Each of the 11 crystals of space group F-43m that contain chlorine in the table was calculated with PET-OMat-S in UPET 0.3.1, and the rows give the resulting formation energy and lattice parameter a.

| crystal | formation energy (eV/atom) | a (Å) |
|---|---|---|
| RbKInAgCl6 | -1.51 | 10.522 |
| CsRbTl2Cl6 | -1.47 | 11.292 |
| CsRbAl2Cl6 | -1.67 | 10.544 |
| CsRbIn2Cl6 | -1.61 | 11.125 |
| RbKLiInCl6 | -1.78 | 10.275 |
| RbKInCuCl6 | -1.48 | 10.194 |
| CsRbInAgCl6 | -1.54 | 10.609 |
| RbKNaInCl6 | -1.78 | 10.584 |
| CsRbSnCl6 | -1.70 | 10.612 |
| CsKAgSbCl6 | -1.43 | 10.772 |
| CsRbPtCl6 | -1.45 | 10.413 |

No crystal here exceeds CsRbTl2Cl6 in lattice parameter a, which reaches 11.292 Å, and none falls below RbKInCuCl6, which comes to 10.194 Å. In these data the lattice parameter a does not follow the formation energy in any evident way.